Results on mean nearest-neighbour distance, density and band gap for crystals that contain caesium

So far, 12 crystals that contain caesium have been calculated with r2SCAN in the unnamed code, and their mean nearest-neighbour distance, density and band gap are listed in the table. Mean atomic masses were taken from the formulas, not from the calculations.

| crystal | mean nearest-neighbour distance (Å) | density (g/cm³) | band gap (eV) | mean atomic mass (u) |
|---|---|---|---|---|
| CsWSbO6 (Imma) | 2.0508 | 6.478 | 3.24 | 59.4 |
| Cs2NaInF6 (Fm-3m) | 2.3289 | 4.898 | 6.51 | 51.8 |
| Cs2PtBr3F3 (Fmm2) | 2.4683 | 4.782 | 1.84 | 84.2 |
| Cs2PdI2Br4 (I4/mmm) | 2.8514 | 4.745 | 0.82 | 105.1 |
| CsO (Immm) | 2.2215 | 4.699 | 2.14 | 74.5 |
| Cs2GePbBr6 (Fm-3m) | 3.0447 | 4.512 | 1.36 | 102.5 |
| Cs2Te (P6_3/mmc) | 3.8425 | 4.451 | 2.25 | 131.1 |
| Cs2S (P6_3/mmc) | 3.5440 | 4.294 | 2.70 | 99.3 |
| Cs3Sn2PbBr9 (P-3m1) | 3.1608 | 4.290 | 1.06 | 104.2 |
| Cs2AuSbCl6 (P4/mmm) | 2.8223 | 4.204 | 0.00 | 79.7 |
| CsRb3Pt2Cl12 (P-4m2) | 2.6066 | 3.909 | 2.17 | 66.9 |
| CsAgMoS4 (F-43m) | 2.5461 | 2.512 | 2.07 | 66.4 |

At 3.8425 Å, the mean nearest-neighbour distance of Cs2Te is the largest in the set, while CsWSbO6 comes lowest with 2.0508 Å. Where the mean atomic mass is higher, the mean nearest-neighbour distance is usually larger too. Against this trend, Cs2PdI2Br4 has a higher mean atomic mass than Cs2S (105.1 u and 99.3 u), but its mean nearest-neighbour distance of 2.8514 Å is smaller than the 3.5440 Å of Cs2S.